## Computed density and mean nearest-neighbour distance of crystals of four elements

For 12 crystals of four elements, the density and mean nearest-neighbour distance given here come from PET-OMat-S+D3(BJ) calculations run in UPET. Mean atomic masses are taken from the formulas, not from the calculations.

\begin{tabular}{lrrrr}
\hline
crystal & structure & density (g/cm³) & mean nearest-neighbour distance (Å) & mean atomic mass (u) \\
\hline
CsSrI2Cl & Pm & 3.7 & 3.148 & 101.96 \\
RbCaIBr2 & Pmma & 3.5 & 3.051 & 82.45 \\
Ca3Ag3As2P & P-62c & 5.7 & 2.762 & 69.41 \\
WMo3Se2S6 & Pm & 6.3 & 2.419 & 68.50 \\
Ba2ZrSnO6 & P4/mmm & 6.6 & 2.257 & 58.06 \\
CaCdPCl & P-6m2 & 3.4 & 2.640 & 54.73 \\
BaTi2PbO6 & I4mm & 6.9 & 2.049 & 53.63 \\
Si3GeSn2C4 & P1 & 5.3 & 2.007 & 44.23 \\
Ba3Sr5Ti8O24 & P4/mmm & 5.4 & 2.128 & 40.43 \\
ScGa2InO6 & P3m1 & 5.6 & 2.027 & 39.52 \\
K3Li3AsP & R3m & 1.9 & 2.751 & 30.50 \\
Na2AlCoO4 & C2/m & 4.3 & 2.022 & 24.49 \\
\hline
\end{tabular}

The mean nearest-neighbour distance of CsSrI2Cl, 3.148 Å, is the largest mean nearest-neighbour distance listed, while that of Si3GeSn2C4, 2.007 Å, is the smallest mean nearest-neighbour distance. The mean atomic mass tends to follow the mean nearest-neighbour distance: a larger mean nearest-neighbour distance usually comes with a higher mean atomic mass. The tendency does not hold for K3Li3AsP and BaTi2PbO6. With a larger mean nearest-neighbour distance (2.751 Å against 2.049 Å), K3Li3AsP still has a lower mean atomic mass (30.50 u against 53.63 u). Ca3Ag3As2P and K3Li3AsP have nearly the same mean nearest-neighbour distance (2.762 Å and 2.751 Å) but clearly different mean atomic masses (69.41 u and 30.50 u).